This table holds electron affinity, mean nearest-neighbour distance, ionisation energy and minimum direct gap for 17 films that contain indium. The values come from LDA calculations run in Quantum ESPRESSO.

| crystal | crystal structure | film | electron affinity (eV) | mean nearest-neighbour distance (Å) | ionisation energy (eV) | minimum direct gap (eV) |
|---|---|---|---|---|---|---|
| In2Si2O7(110) | C2/m | 10.3 Å | 5.2 | 1.710 | 7.6 | 2.7 |
| Al3InO6(0001) | – | 9 Å, In at the surface | 2.8 | 1.823 | 4.8 | 2.0 |
| MgGaInO4(11-20) | R3m | 6.6 Å | 4.5 | 1.930 | 6.4 | 2.0 |
| ScInN2(010) | Pmmn | 9.0 Å | 2.9 | 2.212 | 4.4 | 2.0 |
| GaIn2P3(100) | Imm2 | 4.0 Å | 3.9 | 2.344 | 5.6 | 1.8 |
| AlGaInN3(001) | P2_1 | 14.6 Å | 4.7 | 1.901 | 6.3 | 1.7 |
| Sc2InN3(11-20) | P3m1 | 3.4 Å | 2.9 | 1.981 | 4.3 | 1.5 |
| Sc2Ga5In3N10(11-20) | – | 8 Å, Sc at the surface | 3.1 | 1.938 | 4.6 | 1.5 |
| Y2Ga5In3N10(11-20) | – | 8 Å, Y at the surface | 2.7 | 1.958 | 4.0 | 1.2 |
| In2O3(0001) | R-3c | 4.8 Å | 4.6 | 2.006 | 5.8 | 1.2 |
| Al2Ga5In3N10(11-20) | – | 8 Å, Al at the surface | 4.7 | 1.898 | 5.8 | 1.1 |
| Sc3AlInN5(110) | I4mm | 6.6 Å | 3.1 | 2.095 | 4.1 | 1.1 |
| InP(110) | zinc blende | 10.3 Å | 4.4 | 2.505 | 5.3 | 1.1 |
| GaInSbAs(11-20) | P3m1 | 8.5 Å | 4.1 | 2.530 | 5.1 | 1.0 |
| GaInN2(11-20) | P3m1 | 8.3 Å | 4.9 | 1.938 | 5.7 | 0.8 |
| Sc2AlIn3N6(010) | C2/m | 9.5 Å | 3.7 | 2.090 | 4.3 | 0.7 |
| InN(10-10) | wurtzite | 6.1 Å | 4.8 | 2.044 | 5.4 | 0.6 |

In most pairs, the crystal with the higher ionisation energy also has the larger electron affinity. Compare MgGaInO4(11-20) with GaInN2(11-20). With 6.4 eV, MgGaInO4(11-20) has a higher ionisation energy than GaInN2(11-20) (5.7 eV), and still its electron affinity of 4.5 eV is smaller than that of GaInN2(11-20), which is 4.9 eV.